## A data brief on crystals of space group Fm-3m that contain oxygen: density, lattice parameter a and density of states near the Fermi level

For 6 crystals of space group Fm-3m that contain oxygen, the density, lattice parameter a and density of states near the Fermi level were calculated with rev-vdW-DF2, using VASP 6.6.1, and are listed in the table.

| crystal | density (g/cm³) | a (Å) | DOS within 0.2 eV of the Fermi level (states/eV per atom) |
|---|---|---|---|
| Sc6In2O | 4.813 | 8.926 | 1.1 |
| Sc6Ga2O | 4.282 | 8.704 | 1.0 |
| Sc6Al2O | 3.323 | 8.789 | 1.0 |
| Ba2CaOsO6 | 6.795 | 8.375 | 0.5 |
| Ba2CdOsO6 | 7.657 | 8.359 | 0.5 |
| Ba2ZnOsO6 | 7.789 | 8.113 | 0.5 |

- At 8.926 Å, the lattice parameter a of Sc6In2O is the largest in the set. At the other end is Ba2ZnOsO6, with 8.113 Å.
- In most cases, a crystal whose density of states near the Fermi level is higher also has a larger lattice parameter a.
- Taking only the 3 crystals that contain scandium, the lattice parameter a averages 8.806 Å. The remaining crystals average 8.282 Å.